Mean nearest-neighbour distance, electron affinity and band gap for a set of films that contain oxygen

We start with a table of 9 films that contain oxygen. Its columns show the mean nearest-neighbour distance, electron affinity and band gap, each calculated with SIESTA at the AM05 level.

| crystal | crystal structure | film | mean nearest-neighbour distance (Å) | electron affinity (eV) | band gap (eV) |
|---|---|---|---|---|---|
| GeO2(0001) | P3_221 | 7.6 Å | 1.78 | 5.569 | 2.53 |
| Cu2O(111) | Pn-3m | 9.8 Å | 1.84 | 4.294 | 0.60 |
| CsClO3(11-20) | R3m | 9.5 Å | 1.86 | 1.250 | 4.93 |
| AlGa3O6(100) | – | 12 Å, Al at the surface | 1.87 | 4.435 | 2.36 |
| ZnO(10-10) | – | 8 Å, O at the surface | 1.91 | 4.668 | 1.23 |
| LiTaO3(11-20) | R-3 | 10.5 Å | 1.92 | 2.823 | 4.10 |
| Ta2ZnO6(001) | P4_2/mnm | 18.3 Å | 1.93 | 4.549 | 2.33 |
| RbReO4(001) | I4_1/a | 6.5 Å | 1.95 | 2.954 | 4.29 |
| YNbO4(001) | P2/c | 10.5 Å | 1.95 | 3.550 | 3.38 |

Of the crystals in the table, CsClO3(11-20) has the largest band gap, at 4.93 eV, and Cu2O(111) has the smallest, at 0.60 eV. Broadly speaking, where the band gap is larger, the electron affinity is smaller. Compare GeO2(0001) with Cu2O(111). Although GeO2(0001) has the larger band gap of the two (2.53 eV and 0.60 eV), its electron affinity of 5.569 eV is larger than the 4.294 eV of Cu2O(111).